## Results for crystals that contain aluminium: formation energy and maximum zone-centre phonon frequency without LO shift

This table contains formation energy and maximum zone-centre phonon frequency without LO shift of 10 crystals that contain aluminium. The values come from PBEsol calculations run in the unnamed code.

| crystal | structure | formation energy (eV/atom) | max. phonon at Γ, no LO shift (cm⁻¹) |
|---|---|---|---|
| Hf2AlN | P6_3/mmc | −1.166 | 548 |
| Al3InN4 | C2/m | −0.837 | 711 |
| Al4Co3Ni2Ru3 | P2/m | −0.324 | 378 |
| TiAlCuRh | P4mm | −0.567 | 327 |
| Al3Sn | I4/mmm | 0.125 | 245 |
| La2Al3Sn | Pmm2 | −0.555 | 401 |
| AlGa4Co5 | P4/mmm | −0.392 | 369 |
| Ti4Al3CoCu8 | P4/mmm | −0.130 | 285 |
| AlMo3 | Immm | −0.094 | 374 |
| Al4CoNi2Rh | Pmmm | −0.740 | 414 |

The highest maximum zone-centre phonon frequency without LO shift in the table belongs to Al3InN4 (711 cm⁻¹), the lowest to Al3Sn (245 cm⁻¹). Crystals with a higher formation energy tend to have a lower maximum zone-centre phonon frequency without LO shift. Compared with TiAlCuRh, Al4Co3Ni2Ru3 has a higher formation energy (−0.324 eV/atom against −0.567 eV/atom) but a higher maximum zone-centre phonon frequency without LO shift (378 cm⁻¹ against 327 cm⁻¹), contrary to the tendency.